This table holds the density of states near the Fermi level, formation energy and mean nearest-neighbour distance of 9 crystals that contain hafnium. The numbers come from PBE calculations run in Quantum ESPRESSO.

| crystal | structure | DOS within 0.2 eV of the Fermi level (states/eV per atom) | formation energy (eV/atom) | mean nearest-neighbour distance (Å) |
|---|---|---|---|---|
| Zr2HfTi2N5 | I4/mmm | 0.4 | -1.703 | 2.202 |
| Hf3Ti2CN4 | R3m | 0.3 | -1.571 | 2.215 |
| Hf4N3 | I4/mmm | 0.4 | -1.490 | 2.232 |
| Hf3NbN4 | C2/m | 0.3 | -1.572 | 2.232 |
| Hf2Ta3C5 | I4/mmm | 0.3 | -0.798 | 2.237 |
| Hf4TiCN4 | R3m | 0.3 | -1.573 | 2.238 |
| HfP | rock salt | 0.4 | -1.233 | 2.619 |
| HfTiGe2 | Cmmm | 0.5 | -0.454 | 2.660 |
| HfSe2 | fluorite | 0.3 | -0.948 | 2.840 |

As a rule, a larger mean nearest-neighbour distance comes with a higher formation energy. There may be exceptions. The trend is not strict. For Hf4TiCN4 the mean nearest-neighbour distance is 2.238 Å, for Hf4N3 it is 2.232 Å. So Hf4TiCN4 has the larger mean nearest-neighbour distance. But the formation energy of Hf4TiCN4 (-1.573 eV/atom) is lower than that of Hf4N3 (-1.490 eV/atom). There is a further exception. HfP has a larger mean nearest-neighbour distance than Hf2Ta3C5, 2.619 Å against 2.237 Å. Its formation energy, however, is lower. The values are -1.233 eV/atom for HfP and -0.798 eV/atom for Hf2Ta3C5. The mean nearest-neighbour distance of Hf3NbN4 is 2.232 Å. That of Hf2Ta3C5 is 2.237 Å, almost the same. Still, their formation energy values differ clearly: -1.572 eV/atom and -0.798 eV/atom.

Some of these crystals are known only on paper. These calculations do not tell us which ones can be made.